Below are 9 crystals of space group Amm2 that contain oxygen with their formation energy and minimum direct gap. The values come from calculations with r2SCAN, run in the unnamed code.

| crystal | formation energy (eV/atom) | minimum direct gap (eV) |
|---|---|---|
| Al4SiSnO10 | -2.8687 | 4.5 |
| CaHf2SnO6 | -3.0935 | 3.7 |
| Ga4SiSnO10 | -2.0992 | 3.4 |
| ScNbPb2O6 | -2.5207 | 3.2 |
| TaNb2VO10 | -2.7314 | 2.4 |
| In4SiSnO10 | -1.9293 | 2.2 |
| K2TiWO6 | -2.5962 | 1.8 |
| MgZn7O8 | -1.7771 | 1.4 |
| WSnO5 | -1.9359 | 0.7 |

In general, the larger the minimum direct gap, the lower the formation energy. This does not hold for Ga4SiSnO10 and TaNb2VO10. Ga4SiSnO10 has the larger minimum direct gap of the two, 3.4 eV against 2.4 eV. Its formation energy of -2.0992 eV/atom is higher than the -2.7314 eV/atom of TaNb2VO10.

Of these crystals, MgZn7O8 has the highest formation energy, at -1.7771 eV/atom. CaHf2SnO6 has the lowest formation energy, at -3.0935 eV/atom. Going down the group in Al4SiSnO10 -2.8687 eV/atom, Ga4SiSnO10 -2.0992 eV/atom, In4SiSnO10 -1.9293 eV/atom, the formation energy rises at each step.